Listed in the table are the effective electron mass, lattice parameter a and density of 6 crystals of space group P-3m1 that contain oxygen, computed with PBE+D3(BJ) using the Quantum ESPRESSO code.

```
crystal,electron mass (mₑ),a (Å),density (g/cm³)
CdH2O2,0.31,3.542,4.9
ZnH2O2,0.34,3.222,4.1
Mg4H2O5,0.40,3.029,3.1
MgH2O2,0.43,3.160,2.4
CaH2O2,0.49,3.588,2.3
Li2MgO2,0.54,3.067,2.8
```

CaH2O2 stands out with the largest lattice parameter a in the table (3.588 Å), while the smallest lattice parameter a belongs to Mg4H2O5 (3.029 Å). If you compare the lattice parameter a with the effective electron mass crystal by crystal, no clear trend appears. Taking the mean lattice parameter a of the 3 crystals that contain magnesium gives 3.085 Å, and the same mean for all the others gives 3.451 Å.